Computed values of maximum gap near the Fermi level, change in volume per atom and distance to the site's neighbours for point defects in crystals that contain tin

Calculations with PBE, run in the unnamed plane-wave code, provide the maximum gap near the Fermi level, change in volume per atom and distance to the site's neighbours of the 13 point defects in crystals that contain tin listed below.

| crystal | crystal structure | defect | max. gap near the Fermi level (eV) | change in volume (%) | mean distance to neighbours (Å) |
|---|---|---|---|---|---|
| Mg2SnO4 | Imma | Al-doped, cell of 28 atoms | 2.737 | -3.028 | 1.97 |
| Ba2SrZr2SnO9 | Cmmm | Cl-doped, cell of 30 atoms | 2.344 | 8.168 | 2.64 |
| ZnSnO3 | R3c | Sb-doped, cell of 40 atoms | 0.863 | 0.999 | 2.06 |
| HfTiNi2Sn2 | Pmn2_1 | In-doped, cell of 24 atoms | 0.395 | 0.320 | 2.87 |
| SiSn3C4 | Amm2 | 25% B | 0.850 | -1.615 | 1.84 |
| Si2SnC3 | Cm | P-doped, cell of 24 atoms | 0.807 | -0.683 | 1.88 |
| TiSn3O8 | C222 | 16.7% Sb | 1.827 | 1.312 | 2.09 |
| KSn2Cl5 | I4/mcm | Rb-doped, cell of 32 atoms | 3.006 | 1.229 | 3.55 |
| TiMn2SnO6 | R3 | Bi-doped, cell of 40 atoms | 0.783 | 2.844 | 2.34 |
| MgCdSn2O6 | R3 | Bi-doped, cell of 40 atoms | 0.739 | 1.903 | 2.25 |
| CdSnF6 | R-3 | Ga-doped, +3% biaxial strain in the (0001) plane, cell of 32 atoms | 3.758 | -1.229 | 1.92 |
| SnC | P6_3mc | 4.17% Ga | 0.669 | -0.929 | 2.10 |
| ZnCdGeSnO6 | R3 | Al-doped, cell of 40 atoms | 1.597 | -4.822 | 1.95 |

A larger change in volume per atom is usually accompanied by a larger distance to the site's neighbours in this table. Not every crystal fits. P-doped Si2SnC3 has a larger change in volume per atom than Al-doped Mg2SnO4 (-0.683 % against -3.028 %), but a smaller distance to the site's neighbours (1.88 Å against 1.97 Å). The change in volume per atom is largest for Cl-doped Ba2SrZr2SnO9, with 8.168 %, and smallest for Al-doped ZnCdGeSnO6, with -4.822 %.